# Crystals that contain gallium: calculated band gaps

Calculations with G0W0@PBE in VASP give the band gaps listed below for 14 crystals that contain gallium. All calculations use crystal structures that had previously been relaxed with PBEsol. The mean atomic mass is not a result of the calculations, but follows directly from the formula.

| crystal | mean atomic mass (u) | band gap (eV) |
|---|---|---|
| ScGaO3 (R3c) | 33 | 5.63 |
| ScAl2GaO6 (P-3m1) | 26 | 5.43 |
| Sc2GaInO6 (R3) | 37 | 4.83 |
| NbGaO4 (P-4m2) | 38 | 3.56 |
| AlGa3P4 (Amm2) | 45 | 2.13 |
| Ga2InBN4 (Cm) | 40 | 2.12 |
| AlGa3P4 (P-43m) | 45 | 2.06 |
| AlGaAsP (I2_12_12_1) | 51 | 2.03 |
| Al5GaAs6 (Pmm2) | 55 | 1.93 |
| YScGaN3 (I4mm) | 41 | 1.33 |
| Ga2In2AsP3 (Pm) | 67 | 1.26 |
| Ga4In2As3P3 (Cm) | 69 | 1.24 |
| TaGaC2 (P6_3mc) | 69 | 0.87 |
| Ga4SbAs2P (P-42m) | 73 | 0.75 |

The largest band gap in the table belongs to ScGaO3, at 5.63 eV, and the smallest to Ga4SbAs2P, at 0.75 eV. The table shows a tendency for the band gap to be smaller in crystals whose mean atomic mass is higher. One exception concerns AlGaAsP and YScGaN3. The mean atomic mass is higher for AlGaAsP (51 u) than for YScGaN3 (41 u), while the band gap of AlGaAsP, at 2.03 eV, is larger than that of YScGaN3, at 1.33 eV.